## How crystals of space group P4mm that contain tungsten differ in Fermi velocity, density and lattice parameter c

Calculations with PBE in VASP give the Fermi velocity, density and lattice parameter c of 7 crystals of space group P4mm that contain tungsten, collected in the table below.

```
crystal	mean Fermi velocity (×10⁵ m/s)	density (g/cm³)	c (Å)
TiCoRuW	3.33	11.624	6.533
AlNiCuW	4.35	10.545	6.881
TiPtRuW	3.25	14.032	5.969
TiAgRuW	3.37	11.262	6.737
TiNiRuW	2.73	11.338	5.820
TiCuRuW	3.63	11.257	5.917
TiTaW2	4.13	14.811	6.557
```

- As a rule, lattice parameter c and Fermi velocity rise together in this table.
- TiCoRuW and TiCuRuW go against this tendency. TiCoRuW has the larger lattice parameter c (6.533 Å against 5.917 Å), yet its Fermi velocity is lower than that of TiCuRuW: 3.33 ×10⁵ m/s compared with 3.63 ×10⁵ m/s.
- With a lattice parameter c of 6.533 Å against 6.557 Å, TiCoRuW and TiTaW2 are close in that respect. Their Fermi velocities are not, at 3.33 ×10⁵ m/s and 4.13 ×10⁵ m/s.
- Looking at Fermi velocity alone, AlNiCuW leads with 4.35 ×10⁵ m/s, and TiNiRuW trails with 2.73 ×10⁵ m/s.